Computed values for crystals of space group I4/mmm that contain tellurium: effective electron mass, band gap and formation energy

The table lists the effective electron mass, band gap and formation energy of 6 crystals of space group I4/mmm that contain tellurium. The values were calculated with PBE in VASP. The mean atomic mass was not computed in the calculations. It is derived from the formula.

| crystal | electron mass (mₑ) | band gap (eV) | formation energy (eV/atom) | mean atomic mass (u) |
|---|---|---|---|---|
| SnPb4Te5 | 0.14 | 0.576 | -0.390 | 158.6 |
| Pb5Te4S | 0.19 | 0.489 | -0.407 | 157.8 |
| Mg5Te4S | 0.24 | 0.669 | -0.887 | 66.4 |
| Mg4Te2SeS | 0.26 | 0.950 | -1.019 | 57.9 |
| Na4CaTe2Cl2 | 0.28 | 1.109 | -1.365 | 50.9 |
| Na4MgTe2Br2 | 0.32 | 0.515 | -1.101 | 59.0 |

The band gap ranges from 0.489 eV for Pb5Te4S to 1.109 eV for Na4CaTe2Cl2. Most crystals with a higher mean atomic mass show a smaller band gap. The tendency does not hold for SnPb4Te5 and Pb5Te4S. The mean atomic mass of SnPb4Te5 is higher: 158.6 u against 157.8 u. But its band gap is larger: 0.576 eV against 0.489 eV. Mg4Te2SeS and Na4MgTe2Br2 have nearly the same mean atomic mass, 57.9 u and 59.0 u. Their band gap differs clearly, at 0.950 eV and 0.515 eV.